Using MACE and MACE-MPA-0, we obtained the formation energy, transverse speed of sound and shear modulus of 11 crystals that contain germanium, listed in the table that follows.

```
crystal               formation energy (eV/atom)  transverse speed of sound (km/s)  shear modulus (GPa)
Ti2GeO6 (C2)                              −2.722                               2.5                 17.0
Mg2NbGeO6 (R3)                            −2.444                               3.7                 66.4
LaMoGe3 (P6_3/mmc)                        −0.474                               2.6                 51.3
Co3PdSi3Ge (Pm)                           −0.456                               3.2                 73.3
CoIrSiGe (Pmn2_1)                         −0.446                               2.7                 78.5
Zn2Cu4GeSnSe8 (Amm2)                      −0.383                               2.0                 21.9
NiPtGe (Amm2)                             −0.337                               1.5                 29.4
GeSnS4 (I-4)                              −0.328                               1.8                 11.0
TiTaGe2 (Immm)                            −0.293                               2.6                 62.7
W5Si7Ge3 (Fmm2)                           −0.220                               4.0                172.6
Mg2Ge2Sb3P (C2)                           −0.110                               1.8                 13.1
```

On the whole, the shear modulus rises with the transverse speed of sound. Ti2GeO6 and NiPtGe run against this pattern. Ti2GeO6 has the higher transverse speed of sound (2.5 km/s vs. 1.5 km/s), and still its shear modulus, 17.0 GPa, is lower than the 29.4 GPa found for NiPtGe. The tendency also fails for Mg2NbGeO6 compared with CoIrSiGe. The transverse speed of sound of Mg2NbGeO6 is higher (3.7 km/s against 2.7 km/s), and yet its shear modulus is lower than that of CoIrSiGe (66.4 GPa against 78.5 GPa). W5Si7Ge3 has the highest transverse speed of sound in the table, at 4.0 km/s, and NiPtGe has the lowest transverse speed of sound, at 1.5 km/s. Splitting the table, we find a mean transverse speed of sound of 3.3 km/s for the 3 crystals that contain silicon and of 2.3 km/s for all others.